### Minimum direct gaps across crystals of two elements

We calculated the minimum direct gaps of 15 crystals of two elements. The method was r2SCAN, and the runs were done in VASP. All structures had already been relaxed with r2SCAN+D3(BJ). The values here were calculated on those structures. The mean atomic mass is not a calculated result. It follows directly from the formula.

| crystal | structure | mean atomic mass (u) | minimum direct gap (eV) |
|---|---|---|---|
| CO2 | rutile | 15 | 7.7 |
| ZrSe2 | CdI2 type | 83 | 1.3 |
| Se2C | rutile | 57 | 2.5 |
| MoSe2 | P6_3/mmc | 85 | 1.5 |
| SnF4 | C2/c | 39 | 4.0 |
| Bi2S3 | Pnnm | 103 | 0.9 |
| SnO | Pmn2_1 | 67 | 2.3 |
| PbO | Pbcm | 112 | 2.7 |
| In2S3 | R-3m | 65 | 1.4 |
| HfS3 | P2_1/m | 69 | 1.5 |
| SnO2 | CdI2 type | 50 | 2.6 |
| RuO4 | C2/c | 33 | 2.7 |
| SF6 | Im-3m | 21 | 7.0 |
| SiF4 | C2/c | 21 | 8.9 |
| WS3 | P4/ncc | 70 | 1.1 |

The mean atomic mass and the minimum direct gap tend to go opposite ways. A higher mean atomic mass usually comes with a smaller minimum direct gap. There can be exceptions. Not every pair follows this. For PbO, the mean atomic mass is 112 u, above the 65 u of In2S3. But the minimum direct gap of PbO is 2.7 eV, which is larger than the 1.4 eV of In2S3. Group the crystals. The 3 that contain fluorine have a mean minimum direct gap of 6.6 eV. The remaining ones have a mean of 2.4 eV.